# Mean nearest-neighbour distance, band gap and energy above the bulk of sheets that contain selenium

The following 9 sheets that contain selenium are listed with their mean nearest-neighbour distance, band gap and energy above the bulk, as calculated with vdW-DF-cx in the program SIESTA.

```
crystal              form  mean nearest-neighbour distance (Å)  band gap (eV)  energy above the bulk (J/m²)
In4TeSeS2    single layer                                2.611          1.458                         0.290
InSe         single layer                                2.675          1.704                         0.297
GeSnSe4      single layer                                2.645          0.286                         0.318
ScGeSbSe4    single layer                                2.713          0.000                         0.353
GeSb2Te2Se2  single layer                                2.884          0.194                         0.390
HfTaSe4          2 layers                                2.627          0.000                         0.396
WSeS             2 layers                                2.468          1.094                         0.447
NbMoSe4          2 layers                                2.570          0.000                         0.468
Pt3Te2Se4        2 layers                                2.600          0.000                         0.598
```

The energy above the bulk and the band gap broadly move in opposite directions: where the energy above the bulk is higher, the band gap is mostly smaller. The trend does not hold everywhere. Compared with ScGeSbSe4, WSeS has a higher energy above the bulk (0.447 J/m² against 0.353 J/m²), but its band gap is larger (1.094 eV against 0.000 eV).